For 10 crystals of space group R3, the effective hole mass and formation energy were calculated with PBE, using Quantum ESPRESSO 7.5. The values are collected below. The mean atomic mass is read off the formula, so it does not depend on the calculations.

```
crystal,hole mass (mₑ),mean atomic mass (u),formation energy (eV/atom)
CaSc2TiO6,2.024,27.4,-3.2914
CrFe3O6,2.367,31.6,-1.4781
CaSc2ZrO6,2.319,31.7,-3.3964
Li2TaPO6,2.295,32.2,-2.2908
GaFe3O6,1.822,33.3,-1.3910
InFe3O6,1.988,37.8,-1.3153
Sc3Ga2InN6,2.221,39.4,-0.9367
CaSc2HfO6,2.208,40.4,-3.4312
AlGa2InS6,0.639,47.4,-0.6226
AlGa2As3,0.114,65.2,-0.3837
```

On the whole, the mean atomic mass falls as the effective hole mass rises: where the effective hole mass is larger, the mean atomic mass tends to be lower. Compare Li2TaPO6 and CaSc2TiO6: the effective hole mass is 2.295 mₑ for Li2TaPO6 and 2.024 mₑ for CaSc2TiO6, while the mean atomic mass is 32.2 u and 27.4 u. So here the larger effective hole mass goes with the higher mean atomic mass.

Split by whether they contain oxygen, the crystals give mean effective hole masses of 2.146 mₑ (the 7 that do) and 0.991 mₑ (the rest). Of the crystals in the table, CrFe3O6 has the largest effective hole mass, 2.367 mₑ, and AlGa2As3 the smallest, 0.114 mₑ. Down the group, the effective hole mass goes up at some steps and down at others: CaSc2TiO6 2.024 mₑ, CaSc2ZrO6 2.319 mₑ, CaSc2HfO6 2.208 mₑ.